## Computed maximum gap near the Fermi level and maximum atomic spin moment for a set of point defects in crystals that contain aluminium

Here we look at 15 point defects in crystals that contain aluminium. For each of them the table gives the maximum gap near the Fermi level and maximum atomic spin moment, calculated with PBE in SIESTA. These calculations start from structures that had been relaxed with PBEsol, not with the method used for the values themselves.

| crystal | crystal structure | defect | max. gap near the Fermi level (eV) | max. spin moment of an atom (μB) |
|---|---|---|---|---|
| ScAl2InO6 | R3 | Ti-doped, cell of 40 atoms | 3.5 | 0.68 |
| NaAlH2CO5 | Imma | P-doped, cell of 40 atoms | 2.4 | 0.69 |
| Sc2AlGaN4 | I-4 | 10% Pb | 1.8 | 0.16 |
| AlBP2 | – | Si-doped, sheet, cell of 32 atoms | 1.3 | 0.28 |
| BaLaAlO4 | I4mm | Al vacancy, cell of 34 atoms | 2.9 | 0.49 |
| Ba2TaAlO6 | Fm-3m | Ta vacancy, cell of 39 atoms | 3.5 | 0.47 |
| Al5BN6 | R3 | Pb-doped, cell of 48 atoms | 1.8 | 0.16 |
| Al2O3 | R-3c | 16.7% P | 1.2 | 0.58 |
| LaAlO3 | R-3c | Cd-doped, cell of 40 atoms | 4.1 | 0.11 |
| AlGaO3 | R3 | N-doped, cell of 40 atoms | 2.5 | 0.63 |
| AlBiO3 | R3c | Pb-doped, cell of 40 atoms | 1.2 | 0.24 |
| Al3BN4 | P-42m | Al vacancy (site 2 of 2), +2.4% biaxial strain in the (001) plane, cell of 31 atoms | 2.3 | 0.53 |
| ScAlN2 | P3m1 | Si-doped, cell of 36 atoms | 1.1 | 0.50 |
| YAl2InN4 | P-42m | 6.25% C | 0.9 | 0.55 |
| Al2CoO4 | spinel | Co-on-Al antisite, cell of 28 atoms | 0.6 | 2.57 |

No clear connection between the maximum atomic spin moment and the maximum gap near the Fermi level can be seen among the crystals listed. The maximum atomic spin moment of the Co-on-Al antisite in Al2CoO4, 2.57 μB, is the largest in the table, while that of Cd-doped LaAlO3, 0.11 μB, is the smallest.